The band gaps listed here for 6 crystals of space group P3m1 that contain phosphorus are calculated values. We obtained them with PBEsol in GPAW. The crystal structures were relaxed beforehand with a different method, LDA. The column with the mean atomic mass was not calculated. It is simply worked out from the chemical formula.

```
crystal	mean atomic mass (u)	band gap (eV)
Al2AsP	40	1.6
Al3In3As5P	69	0.6
Al2GaP3	36	1.4
Al3Ga3As5P	58	1.2
Al3Sb3As5P	71	0.0
GaSbP2	63	0.0
```

The mean atomic mass and the band gap mostly move in opposite directions: a higher mean atomic mass usually comes with a smaller band gap. Compare Al2AsP with Al2GaP3. Although Al2AsP has the higher mean atomic mass (40 u, against 36 u), its band gap of 1.6 eV is larger than the 1.4 eV of Al2GaP3.